Table of transverse speed of sound, Young's modulus and volume per atom for crystals of space group P31m

This table gives calculated values of the transverse speed of sound, Young's modulus and volume per atom for 8 crystals of space group P31m, obtained with PET-OMat-S in UPET 0.3.1. The mean atomic masses are determined by the formulas, not by the calculations.

```
crystal      transverse speed of sound (km/s)  mean atomic mass (u)  Young's modulus (GPa)  volume per atom (Å³)
B6As2PN3                                  5.3                    24                    288                 9.508
AlGa2In3As6                               2.4                    80                     74                26.650
AlGa2In3Sb6                               2.0                   103                     54                33.342
ZnHg8Te6S3                                1.4                   141                     37                32.674
In5BN6                                    3.1                    56                    164                13.849
Si5PbC6                                   5.5                    35                    359                11.574
AlGa2In3P6                                3.0                    58                     95                23.596
AlGa2In3N6                                3.6                    50                    195                13.685
```

No crystal in the table exceeds the transverse speed of sound of Si5PbC6, which is 5.5 km/s, and none falls below that of ZnHg8Te6S3, which is 1.4 km/s. Of any two crystals in the table, the one that ranks above in transverse speed of sound also ranks above in Young's modulus. Averaged over the 5 crystals that contain indium, the transverse speed of sound is 2.8 km/s, compared with 4.1 km/s for the rest.